### Table of formation energy and minimum direct gap for crystals of space group Imm2

Calculated here with PBEsol in GPAW 26.7.0: formation energy and minimum direct gap of 11 crystals of space group Imm2, one row per crystal.

| crystal | formation energy (eV/atom) | minimum direct gap (eV) |
|---|---|---|
| BaHfAl2O6 | −2.995 | 3.8 |
| HfSi2GeO8 | −2.547 | 2.7 |
| Mg2Zn2SiGeO8 | −2.180 | 2.5 |
| CsRbAl2BrCl5 | −1.532 | 2.0 |
| Mg2HgSeS2 | −0.978 | 1.4 |
| Pb5Te2Se2S | −0.439 | 0.2 |
| Mg2Hg3Te5 | −0.419 | 0.4 |
| AlIn2As3 | −0.275 | 0.3 |
| Al3Sb2P | −0.242 | 0.8 |
| Si2GeSn3N8 | −0.228 | 0.9 |
| Al2Ga3Sb3As2 | −0.192 | 0.3 |

Crystals with a higher formation energy tend to have a smaller minimum direct gap, though not in every case. Compared with Pb5Te2Se2S, Si2GeSn3N8 has a higher formation energy, −0.228 eV/atom against −0.439 eV/atom, and nevertheless a larger minimum direct gap, 0.9 eV against 0.2 eV. Looking down the formation energy column, the values run from −2.995 eV/atom for BaHfAl2O6 to −0.192 eV/atom for Al2Ga3Sb3As2. Calculations of this type leave open whether all these crystals can be made, and a number of them exist only on paper.